We calculated the band gap and formation energy of 8 crystals of space group Fm-3m with optB88-vdW in CP2K, and the table summarizes the results. No calculation was needed for the mean atomic mass, since it follows from the formula.

```
crystal,band gap (eV),mean atomic mass (u),formation energy (eV/atom)
Cs2AgSbCl6,1.334,71,-1.55
Cs2SnBr6,0.832,96,-1.63
Cs2AuSbCl6,0.210,80,-1.42
K3Ba,0.000,64,0.10
La6AlInN2,0.000,100,-0.90
KBa3,0.000,113,0.08
Ca6BiSbN2,0.383,60,-1.24
Ta3Nb,0.000,159,0.00
```

Of all the crystals listed, K3Ba has the highest formation energy, at 0.10 eV/atom. The lowest value belongs to Cs2SnBr6, at −1.63 eV/atom. Crystals with a larger band gap mostly have a lower formation energy, though this is a tendency and not a strict rule. Cs2AgSbCl6 and Cs2SnBr6 go against this trend. Cs2AgSbCl6 has the larger band gap of the two (1.334 eV against 0.832 eV), yet its formation energy (−1.55 eV/atom) is higher than that of Cs2SnBr6 (−1.63 eV/atom).